# Crystals of three elements: densities

The table below lists densities for 8 crystals of three elements, calculated with rev-vdW-DF2 in VASP. Mean atomic masses follow from the formulas alone and are not part of the computed results.

| crystal | structure | mean atomic mass (u) | density (g/cm³) |
|---|---|---|---|
| W2TeSe3 | Pmn2_1 | 122 | 9.27 |
| NbWTe4 | Cm | 131 | 8.44 |
| HfNbTe4 | P-6m2 | 130 | 7.58 |
| Cu3PbO4 | Cm | 58 | 7.46 |
| TiTeS | P3m1 | 69 | 5.07 |
| Zn8SeS7 | Fmm2 | 52 | 4.51 |
| Li2Co3F8 | R-3m | 26 | 3.80 |
| TiCrCl6 | C2 | 39 | 2.81 |

Of all entries, W2TeSe3 has the highest density (9.27 g/cm³) and TiCrCl6 the lowest (2.81 g/cm³). In general, the mean atomic mass is higher where the density is higher.

Against the tendency, W2TeSe3 shows a higher density than NbWTe4 (9.27 g/cm³ against 8.44 g/cm³) together with a lower mean atomic mass (122 u against 131 u). Although the atoms of NbWTe4 are heavier on average than those of W2TeSe3, NbWTe4 has the lower density. This follows from its volume per atom, 25.826 Å³, compared with 21.860 Å³ for W2TeSe3. Density is mean atomic mass over volume per atom, and here the difference in volume is the larger effect. The 4 crystals that contain tellurium have a mean density of 7.59 g/cm³. The others have a mean of 4.64 g/cm³.